We calculated the maximum zone-centre phonon frequency without LO shift and volume per atom of 11 crystals of space group P6_3/mmc with HSE06, using the unnamed code, and collect the values below.

| crystal | max. phonon at Γ, no LO shift (cm⁻¹) | volume per atom (Å³) |
|---|---|---|
| MoN | 632 | 9.77 |
| MoAs | 328 | 15.78 |
| CaCuSb | 226 | 23.64 |
| MoC | 726 | 10.19 |
| ZnWN2 | 772 | 9.76 |
| MoP | 466 | 14.10 |
| AlCuO2 | 870 | 9.96 |
| CaCuP | 293 | 18.58 |
| Ti2In | 282 | 18.26 |
| Ru3Ge | 268 | 13.50 |
| Zr2GaC | 587 | 16.91 |

The maximum zone-centre phonon frequency without LO shift and the volume per atom tend to move in opposite directions. Where the maximum zone-centre phonon frequency without LO shift is higher, the volume per atom is mostly smaller. An exception appears between Zr2GaC (maximum zone-centre phonon frequency without LO shift 587 cm⁻¹, volume per atom 16.91 Å³) and Ru3Ge (maximum zone-centre phonon frequency without LO shift 268 cm⁻¹, volume per atom 13.50 Å³). The maximum zone-centre phonon frequency without LO shift is higher for Zr2GaC, but its volume per atom is larger. The series MoN 632 cm⁻¹, MoP 466 cm⁻¹, MoAs 328 cm⁻¹ replaces one element by the next heavier one in its group. The maximum zone-centre phonon frequency without LO shift drops each time.